Using PBE as implemented in VASP, we computed the formation energy, volume per atom and net spin moment per atom of 12 crystals that contain copper. The table below summarizes these values. The mean atomic mass is included for reference and is obtained from the formula alone, not from the calculations.

| crystal | structure | formation energy (eV/atom) | mean atomic mass (u) | volume per atom (Å³) | net moment per atom (μB) |
|---|---|---|---|---|---|
| MgCu2O4 | R3m | -1.041 | 30.8 | 10.5 | 0.129 |
| Ni3Cu | I4/mmm | 0.028 | 59.9 | 11.1 | 0.389 |
| K2FeCuH6 | P4/mmm | 0.041 | 20.4 | 11.3 | 0.169 |
| Fe2CoCu | Cmmm | 0.081 | 58.5 | 11.6 | 1.667 |
| Al5Co2Cu3 | P4/mmm | -0.354 | 44.3 | 12.7 | 0.072 |
| Co2Cu2Ag | R-3m | 0.161 | 70.6 | 12.8 | 0.666 |
| Mn2GaCu3 | P6_3/mmc | 0.004 | 61.7 | 13.4 | 0.000 |
| Ti4CoNiCu2 | P2_1/m | -0.177 | 54.5 | 14.0 | 0.135 |
| Ca2Fe2CuP4 | Ibam | -0.734 | 42.1 | 16.2 | 0.000 |
| CoCu3SnP10 | R3m | -0.125 | 45.2 | 18.0 | 0.075 |
| Mn5CuBi3 | P6_3/mcm | 0.416 | 107.2 | 18.5 | 1.893 |
| Ti4AlCuSe8 | F-43m | -0.984 | 65.3 | 21.6 | 0.167 |

Crystals with a higher formation energy tend to have a larger net spin moment per atom as well. Compare Mn2GaCu3 with Ti4AlCuSe8. The formation energy is higher for Mn2GaCu3 (0.004 eV/atom against -0.984 eV/atom), but the net spin moment per atom of Mn2GaCu3 is smaller (0.000 μB against 0.167 μB).

Whether all of these crystals can be made is not something these calculations reveal, and some of them have so far existed only on paper.